**Minimum direct gaps for crystals that contain scandium**

The table lists the minimum direct gaps of 10 crystals that contain scandium, calculated with LDA in GPAW. Structures: relaxed with PBE before these calculations. Mean atomic mass is taken from the formula, not from the calculations.

| crystal | structure | mean atomic mass (u) | minimum direct gap (eV) |
|---|---|---|---|
| ScBiN2 | C2/m | 70 | 0.86 |
| Sc3GaN4 | Pmm2 | 33 | 1.23 |
| YScO3 | P6_3/mmc | 36 | 3.09 |
| LaSc2BiO6 | P-3m1 | 53 | 2.05 |
| YScSi2O7 | C2 | 27 | 4.70 |
| ScAlSb2 | R3m | 79 | 1.18 |
| Sc3AlO6 | R3 | 26 | 4.32 |
| YScGaN3 | P3m1 | 41 | 1.76 |
| Y2ScAlN4 | Pmm2 | 38 | 1.34 |
| ScNbSi2O8 | I-4m2 | 27 | 2.96 |

In most cases, the mean atomic mass is lower where the minimum direct gap is larger. LaSc2BiO6 has a larger minimum direct gap than Sc3GaN4 (2.05 eV against 1.23 eV). Its mean atomic mass is nevertheless higher: 53 u against 33 u.

Range of the minimum direct gap: from 0.86 eV for ScBiN2 to 4.70 eV for YScSi2O7. Of the listed crystals, 5 contain oxygen. Their mean minimum direct gap is 3.42 eV, against 1.27 eV for the remainder.